Calculated volume per atom and band gap of crystals that contain boron

The table lists the volume per atom and band gap of 11 crystals that contain boron, calculated with PBE+D3 in CP2K 2026.2. Mean atomic masses are derived from the formulae and do not result from the calculations.

```
crystal         volume per atom (Å³)  band gap (eV)  mean atomic mass (u)
AlBP2 (Pmn2_1)                15.649          0.570                  24.9
AlBP2 (R3m)                   15.917          0.587                  24.9
InBP2 (R3m)                   18.292          0.000                  46.9
AlBPN (P3m1)                  11.432          1.385                  20.7
Ga2BAs3 (P3m1)                20.205          0.000                  62.5
BAsO4 (I-4)                   11.606          4.363                  25.0
In2B3P5 (Imm2)                16.288          0.000                  41.7
InBPN (P3m1)                  13.981          0.000                  42.7
InB3Sb2P2 (Pm)                17.847          0.000                  56.6
GaBPN (P3m1)                  11.872          0.504                  31.4
GaBPN (P-6m2)                 15.561          0.453                  31.4
```

Along the series AlBPN 1.385 eV, GaBPN (P3m1) 0.504 eV, InBPN 0.000 eV, the band gap decreases at each step down the group. In most cases the band gap is smaller where the mean atomic mass is higher. BAsO4 deviates from this trend: its mean atomic mass (25.0 u) exceeds that of AlBP2 (Pmn2_1) (24.9 u), yet its band gap (4.363 eV) is larger than that of AlBP2 (Pmn2_1) (0.570 eV). Averaged over the 4 crystals that contain indium, the band gap is 0.000 eV. The other crystals average 1.123 eV. Despite similar mean atomic mass (24.9 u for AlBP2 (Pmn2_1), 25.0 u for BAsO4), the band gap differs markedly: 0.570 eV against 4.363 eV.